# Films with (001) faces that contain palladium, mean nearest-neighbour distance and density of states near the Fermi level

I calculated the mean nearest-neighbour distance and density of states near the Fermi level of 13 films with (001) faces that contain palladium with PBE in VASP 6.6.1, and the table below lists the results.

| crystal | crystal structure | film | mean nearest-neighbour distance (Å) | DOS within 0.2 eV of the Fermi level (states/eV per atom) |
|---|---|---|---|---|
| AlPd(001) | P2_13 | 7.4 Å | 2.5608 | 0.32 |
| PdTeSe(001) | C2/m | 17.3 Å | 2.5758 | 0.36 |
| Al2Pd3Pt(001) | – | 7 Å, Pt at the surface | 2.5255 | 0.43 |
| PdSe2(001) | Pa-3 | 12.5 Å | 2.4798 | 0.45 |
| Co2PdIrSi4(001) | – | 9 Å, Pd at the surface | 2.3691 | 0.46 |
| PdSi(001) | Pnma | 6.2 Å | 2.4345 | 0.47 |
| Cu2Pd(001) | – | 11 Å, Pd at the surface | 2.5686 | 0.52 |
| Co2Pd3(001) | – | 10 Å, Co at the surface | 2.5918 | 1.24 |
| NiPd(001) | Pmmn | 21.6 Å | 2.5428 | 1.66 |
| Pd3Pt2(001) | Immm | 7.0 Å | 2.7132 | 2.08 |
| Pd2Pt(001) | I4/mmm | 11.9 Å | 2.7732 | 2.10 |
| Pd(001) | fcc | 9.9 Å | 2.7681 | 2.18 |
| Pd5Rh2(001) | – | 14 Å, Rh at the surface | 2.7307 | 2.20 |

Of all entries, Pd2Pt(001) comes out with the largest mean nearest-neighbour distance (2.7732 Å), while Co2PdIrSi4(001) has the smallest (2.3691 Å). Where the density of states near the Fermi level is higher, the mean nearest-neighbour distance tends to be larger too, with some exceptions. Compare Co2PdIrSi4(001) with AlPd(001): the first has the higher density of states near the Fermi level (0.46 states/eV per atom against 0.32 states/eV per atom) and still the smaller mean nearest-neighbour distance (2.3691 Å against 2.5608 Å). I see the same kind of exception for PdSi(001) and PdTeSe(001). With 0.47 states/eV per atom, PdSi(001) has a higher density of states near the Fermi level than PdTeSe(001) with 0.36 states/eV per atom, but its mean nearest-neighbour distance of 2.4345 Å is smaller than the 2.5758 Å of PdTeSe(001).